The table below gives the density and band gap of 10 crystals of space group P-43m, all calculated with PBEsol in the unnamed plane-wave code.

\begin{tabular}{lrr}
\hline
crystal & density (g/cm³) & band gap (eV) \\
\hline
Ga3In5Au4 & 9.96 & 0.0 \\
Li8Ag4BiSb3 & 6.16 & 0.0 \\
Zn3CdSe4 & 5.47 & 1.0 \\
Ga3In5Pd4 & 8.40 & 0.0 \\
Sn7C & 5.97 & 0.0 \\
Ga3In5Ni4 & 8.01 & 0.0 \\
Ga3In5Pt4 & 10.79 & 0.0 \\
Zn3PbTe4 & 5.90 & 0.0 \\
Hg3PbTe4 & 7.31 & 0.0 \\
Na3VTe4 & 2.48 & 1.0 \\
\hline
\end{tabular}

Of the crystals in the table, Ga3In5Pt4 has the highest density, 10.79 g/cm³, and Na3VTe4 the lowest density, 2.48 g/cm³. As a tendency, a higher density goes with a smaller band gap. Averaged over the 4 crystals that contain indium, the density is 9.29 g/cm³, against 5.55 g/cm³ for the rest.